### Table of crystals of space group P4mm with their elastic constant C33 and elastic constant C13

For 14 crystals of space group P4mm, the table gives the elastic constant C33 and elastic constant C13 that MACE-MPA-0 calculations in MACE 0.3.16 yield.

```
crystal,C33 (GPa),C13 (GPa)
Mn2Ni3Pt3,284,167
W2Si3Ge,535,145
Al3NiIrRu,334,127
Cu4SnAs,150,79
Mn2Ni3Pd3N2,220,116
BaZrAl4Au4,89,72
Al2CuRh,265,80
Mn2Cu2SbAs,118,45
SrZrRu2Si2,102,65
Th2SbIO2,189,93
HfTaNbRu3,210,154
Al3Co3Ni2,209,147
ZnCo3Ni3Pd,250,161
TiAlNiRh,248,156
```

In most cases, a crystal with a higher elastic constant C33 also shows a higher elastic constant C13. Compare Al2CuRh with Al3Co3Ni2: the elastic constant C33 is 265 GPa for Al2CuRh and 209 GPa for Al3Co3Ni2, while the elastic constant C13 is 80 GPa and 147 GPa. So the crystal with the higher elastic constant C33 here has the lower elastic constant C13. The mean elastic constant C13 is 68 GPa among the 3 crystals that contain copper, compared with 128 GPa among the others. The elastic constant C13 ranges from 45 GPa for Mn2Cu2SbAs to 167 GPa for Mn2Ni3Pt3.